### Crystals that contain zinc: volume per atom and minimum direct gap

What follows is a table of volume per atom and minimum direct gap for 10 crystals that contain zinc, computed with r2SCAN in the unnamed plane-wave code.

```
crystal             volume per atom (Å³)  minimum direct gap (eV)
ZnSO4 (F-43m)                     19.692                     5.27
Mg3ZnO4 (Cmmm)                     9.400                     4.24
MgZn3SeS3 (P3m1)                  21.121                     2.24
MgZnTe2 (Pmc2_1)                  31.186                     2.17
MgZn2Te3 (Cm)                     30.298                     1.83
MgZn3Cd2Se6 (P31m)                25.282                     1.64
MgZn4O5 (I-4m2)                   11.799                     1.56
MgZn2N2 (P-3m1)                   10.863                     0.69
Zn3Cd2Te3Se2 (R3m)                28.711                     0.65
ZnGeO2 (P3m1)                     15.206                     0.45
```

The largest volume per atom in the table belongs to MgZnTe2 at 31.186 Å³, and the smallest to Mg3ZnO4 at 9.400 Å³. For these crystals, knowing the volume per atom tells you little about the minimum direct gap. For the 3 entries that contain tellurium, the mean volume per atom comes to 30.065 Å³. The remaining crystals average 16.195 Å³. Some of the crystals listed exist only on paper, and calculations of this kind do not settle whether all of them can be made.